### Distance to the site's neighbours and change in volume per atom of point defects in crystals that contain zirconium

We used UPET with PET-OMat-S+D3(BJ) to calculate the distance to the site's neighbours and change in volume per atom of 13 point defects in crystals that contain zirconium. The table shows the values.

```
crystal,crystal structure,defect,mean distance to neighbours (Å),change in volume (%)
ZrNCl,R-3m,"Br-doped, cell of 24 atoms",3.030,1.321
ZrHfTeSeS2,Pm,"Sb-doped, cell of 24 atoms",2.911,0.168
ZrHfSnSe6,P3m1,"Te-doped, cell of 36 atoms",2.870,0.890
ZrSe2,CdI2 type,"Lu-doped, cell of 27 atoms",2.757,1.003
ZrS2,CdI2 type,"Cl-doped, cell of 27 atoms",2.694,-0.489
ZrHfS4,P-3m1,"Se-doped, cell of 24 atoms",2.664,0.952
Zr2HfS6,C2/m,25% Sb,2.596,1.671
ZrTiS4,P-3m1,"6.25% As, +1% biaxial strain in the (0001) plane",2.595,-0.653
ZrHfTiS6,P3m1,"Se-doped, cell of 36 atoms",2.581,0.591
ZrTiSeS3,P3m1,"Sb-doped, cell of 24 atoms",2.577,1.336
ZrHfBr8,P2,"Se-doped, cell of 40 atoms",2.435,-0.169
Zr2HfTiO8,I-42m,"P-doped, cell of 24 atoms",2.379,9.169
ZrSeS,C2/m,12.5% N,2.074,-1.460
```

P-doped Zr2HfTiO8 has the largest change in volume per atom, at 9.169 %, and ZrSeS with 12.5% N the smallest, at −1.460 %. The change in volume per atom and the distance to the site's neighbours show no clear relation in this table.